# Crystals of four elements: maximum zone-centre phonon frequency without LO shift, formation energy and band gap

The table holds calculated maximum zone-centre phonon frequency without LO shift, formation energy and band gap. It covers 8 crystals of four elements. The method is PBEsol, and the program is VASP 6.6.1. Unlike the other columns, the mean atomic mass needs no calculation. It is fixed by the formula. Band gaps calculated with PBEsol are usually smaller than measured ones. These calculations do not show whether each crystal can be made. Some of them exist only on paper.

| crystal | structure | max. phonon at Γ, no LO shift (cm⁻¹) | formation energy (eV/atom) | mean atomic mass (u) | band gap (eV) |
|---|---|---|---|---|---|
| ZrHfSi2O8 | P-4m2 | 867 | -3.022 | 38 | 3.40 |
| YV2GaO8 | I-4 | 831 | -2.524 | 32 | 1.83 |
| CsNaNiF6 | F-43m | 634 | -2.124 | 37 | 1.62 |
| NbW2MoSi8 | Cmmm | 423 | -0.519 | 65 | 0.00 |
| Al3In2AsP4 | Imm2 | 434 | -0.402 | 51 | 1.35 |
| Cd2Hg2Te3S | Pm | 251 | -0.262 | 130 | 0.00 |
| Hg2PbSeS2 | I-4m2 | 244 | -0.199 | 125 | 0.48 |
| TaGaCd2Bi4 | Pmm2 | 181 | 0.465 | 164 | 0.00 |

The maximum zone-centre phonon frequency without LO shift ranges from 181 cm⁻¹ for TaGaCd2Bi4 to 867 cm⁻¹ for ZrHfSi2O8. Crystals with a higher formation energy mostly have a lower maximum zone-centre phonon frequency without LO shift. Al3In2AsP4 and NbW2MoSi8 are one exception to this. The formation energy of Al3In2AsP4 is higher (-0.402 eV/atom against -0.519 eV/atom). Its maximum zone-centre phonon frequency without LO shift is higher (434 cm⁻¹ against 423 cm⁻¹).